For 15 crystals that contain sulfur, the mean nearest-neighbour distance and density were calculated with rev-vdW-DF2, using Quantum ESPRESSO 7.5, and are listed below. The calculations do not determine the mean atomic mass, which the formula gives.

| crystal | structure | mean nearest-neighbour distance (Å) | density (g/cm³) | mean atomic mass (u) |
|---|---|---|---|---|
| Pb8Se5S3 | Pm | 3.0097 | 7.88 | 134 |
| W2Te2SeS | P3m1 | 2.5777 | 9.17 | 122 |
| Ti2Re2Se7S | P3m1 | 2.5170 | 7.00 | 88 |
| Sn3Se5S | P3m1 | 2.7159 | 5.60 | 87 |
| TiPtSe3S | C2/m | 2.4354 | 6.65 | 85 |
| Ge4Te2SeS | P1 | 2.5957 | 5.41 | 82 |
| Ge2TeS | Pmn2_1 | 2.5920 | 5.12 | 76 |
| PdSeS | P2_1/c | 2.3024 | 5.92 | 72 |
| ZrHf2S6 | P-31m | 2.5504 | 5.30 | 71 |
| W2MoSnS8 | P-6m2 | 2.4607 | 6.10 | 70 |
| TiWSeS3 | P3m1 | 2.4430 | 5.92 | 68 |
| Ge2SeS | P2_1/m | 2.4943 | 4.80 | 64 |
| SnSO | P3m1 | 2.3068 | 5.14 | 56 |
| GaInGe2S5 | P3m1 | 2.5709 | 4.44 | 54 |
| MgCdS2 | P-6m2 | 2.4475 | 3.10 | 50 |

The density ranges from 3.10 g/cm³ for MgCdS2 to 9.17 g/cm³ for W2Te2SeS. Crystals with a higher mean atomic mass tend to have a higher density. Compared with W2MoSnS8, Ge4Te2SeS has a higher mean atomic mass (82 u against 70 u) but a density that is lower (5.41 g/cm³ against 6.10 g/cm³). This pair runs against the tendency. Ge4Te2SeS is less dense than W2MoSnS8 because its atoms occupy more room (25.22 Å³ per atom against 19.04 Å³). Their greater mass does not offset this. Averaged over the 9 crystals that contain selenium, the density is 6.48 g/cm³. For the remaining crystals it is 4.87 g/cm³.